For 13 crystals of space group Amm2 that contain selenium, the formation energy, mean nearest-neighbour distance and density were calculated with PET-OMat-S using UPET 0.3.1, and the results are given in the table. The mean atomic mass is not a result of the calculations but follows directly from the chemical formula.

```
crystal        formation energy (eV/atom)  mean nearest-neighbour distance (Å)  mean atomic mass (u)  density (g/cm³)
KYHf2Se6                            −1.26                                2.716                 95.88              5.5
Mg7ZnTe2Se6                         −1.07                                2.603                 60.28              3.5
Hf3P2SeS2                           −1.05                                2.567                 92.56              7.7
Cd4TeSe3                            −0.57                                2.710                101.77              5.4
Cd4TeSe2S                           −0.57                                2.654                 95.91              5.2
GaInCd4Ag2Se8                       −0.53                                2.597                 92.61              5.4
Sn2Pb4TeSeS4                        −0.45                                2.830                116.75              6.6
Cd2Pb2TeSeS2                        −0.45                                2.724                113.74              5.8
Cd3CoSe2S2                          −0.44                                2.473                 77.28              5.0
Cd3CoSeS3                           −0.44                                2.463                 71.41              4.8
Cd3CoSe3S                           −0.42                                2.521                 83.14              5.2
TaNbSe5                             −0.38                                2.509                 95.53              5.5
CdHg3TeSeS2                         −0.23                                2.648                123.11              6.8
```

In most cases, the mean nearest-neighbour distance is larger where the mean atomic mass is higher. An exception to this tendency is provided by TaNbSe5 and Mg7ZnTe2Se6: TaNbSe5 has the higher mean atomic mass of the two (95.53 u against 60.28 u), yet its mean nearest-neighbour distance (2.509 Å) is smaller than that of Mg7ZnTe2Se6 (2.603 Å). A further exception is given by CdHg3TeSeS2 and KYHf2Se6: CdHg3TeSeS2 has the higher mean atomic mass (123.11 u against 95.88 u), yet its mean nearest-neighbour distance of 2.648 Å is smaller than that of KYHf2Se6 (2.716 Å).